## Calculated values of transverse speed of sound and product of resistivity and mean free path for crystals that contain vanadium

The table lists the transverse speed of sound and product of resistivity and mean free path of 10 crystals that contain vanadium, calculated with PBEsol in the unnamed plane-wave code.

| crystal | transverse speed of sound (km/s) | resistivity × mean free path (×10⁻¹⁶ Ω m²) |
|---|---|---|
| HfVMoC2 (R3m) | 3.791 | 16.9 |
| TaVC2 (R3m) | 2.895 | 11.1 |
| NbVMo (I4mm) | 2.308 | 6.2 |
| TaVN (P4/nmm) | 3.726 | 11.2 |
| VWN (P4/nmm) | 3.575 | 8.3 |
| Ta2VCN2 (Pm) | 3.694 | 17.8 |
| TaVMoP3 (P3m1) | 4.061 | 17.2 |
| HfTaVC3 (Imm2) | 4.252 | 10.6 |
| Nb2VC3 (P-3m1) | 5.332 | 8.7 |
| HfVWC2 (R3m) | 3.554 | 15.5 |

No clear relation between the transverse speed of sound and the product of resistivity and mean free path appeared in this table. Of all entries, Ta2VCN2 gave the largest product of resistivity and mean free path (17.8 ×10⁻¹⁶ Ω m²) and NbVMo the smallest (6.2 ×10⁻¹⁶ Ω m²).